Table of net spin moment per atom and density for crystals that contain cadmium

Below are the net spin moment per atom and density of 12 crystals that contain cadmium. All values were calculated with LDA in VASP.

| crystal | structure | net moment per atom (μB) | density (g/cm³) |
|---|---|---|---|
| MgCdNi4O8 | F-43m | 0.244 | 5.9 |
| V4CdHgO8 | F-43m | 0.529 | 6.7 |
| Mg4CdCuO6 | P2/m | 0.083 | 5.2 |
| CdCu2O4 | spinel | 0.237 | 6.6 |
| Zn4CdCuO6 | R3 | 0.083 | 6.2 |
| BaVCdO4 | I4mm | 0.109 | 6.7 |
| CdCo | P6/mmm | 0.612 | 8.8 |
| CdCuW2O8 | P2 | 0.083 | 8.2 |
| Zn4CdCoO6 | R3 | 0.258 | 6.1 |
| ZnCdNi4O8 | F-43m | 0.245 | 6.5 |
| MnCd4S5 | R3m | 0.500 | 4.7 |
| MgV4CdO8 | F-43m | 0.141 | 5.4 |

We saw no clear link between the net spin moment per atom and the density of these crystals.